Calculations with PET-OMat-S in UPET were carried out for 9 crystals of space group Pmn2_1 that contain oxygen. The table gives the resulting volume per atom and density. The column for mean atomic mass is computed from the formula of each crystal and is independent of the method used.

```
crystal  volume per atom (Å³)  density (g/cm³)  mean atomic mass (u)
InHO2                    10.4            5.875                  37.0
Li3VO4                   11.0            2.573                  17.0
V3O2F4                   12.1            3.972                  29.0
Li3TaO4                  11.6            4.741                  33.2
TiGeO4                   10.2            4.988                  30.7
CdSO4                    13.1            4.414                  34.7
TaNbO5                   14.4            5.828                  50.6
TaSO                     15.8            8.042                  76.3
TaTeO                    18.1            9.903                 108.2
```

As a rule, the crystals whose mean atomic mass is higher are also those whose density is higher. The tendency is not without exceptions. Not every pair follows the trend, however. CdSO4 has a higher mean atomic mass than TiGeO4, with 34.7 u compared with 30.7 u, but its density of 4.414 g/cm³ is lower than the 4.988 g/cm³ of TiGeO4. The atoms of CdSO4 occupy more room than those of TiGeO4 (13.1 Å³ against 10.2 Å³ per atom). This accounts for the lower density of CdSO4, even though its atoms are heavier. Dividing the table into the 4 crystals that contain tantalum and the remainder gives mean densities of 7.128 g/cm³ and 4.364 g/cm³, respectively. No crystal in the table exceeds the density of TaTeO, which is 9.903 g/cm³, and none falls below that of Li3VO4, which is 2.573 g/cm³.